### Crystals of space group I4/mmm: bulk modulus, basal-plane lattice thermal conductivity at 300 K and minimum direct gap

Table lists 7 crystals of space group I4/mmm with bulk modulus, basal-plane lattice thermal conductivity at 300 K and minimum direct gap, calculated with PBEsol in Quantum ESPRESSO.

| crystal | bulk modulus (GPa) | basal-plane lattice thermal conductivity at 300 K (W/(m K)) | minimum direct gap (eV) |
|---|---|---|---|
| MgC2 | 74 | 4.9 | 3.3 |
| Mg2ZnO3 | 168 | 20.5 | 3.4 |
| Cs2HgO2 | 24 | 0.9 | 2.3 |
| Na2HgO2 | 47 | 4.3 | 1.8 |
| Ca2ZnN2 | 88 | 9.8 | 1.1 |
| Sr2HgN2 | 69 | 5.4 | 0.8 |
| Sr2ZnN2 | 73 | 6.0 | 0.8 |

Crystals with a higher bulk modulus mostly have a higher basal-plane lattice thermal conductivity at 300 K as well. Exception: MgC2 has the higher bulk modulus (74 GPa vs 69 GPa for Sr2HgN2), but its basal-plane lattice thermal conductivity at 300 K is lower (4.9 W/(m K) vs 5.4 W/(m K)). Mg2ZnO3 has the highest bulk modulus in the table, 168 GPa. Cs2HgO2 has the lowest, 24 GPa.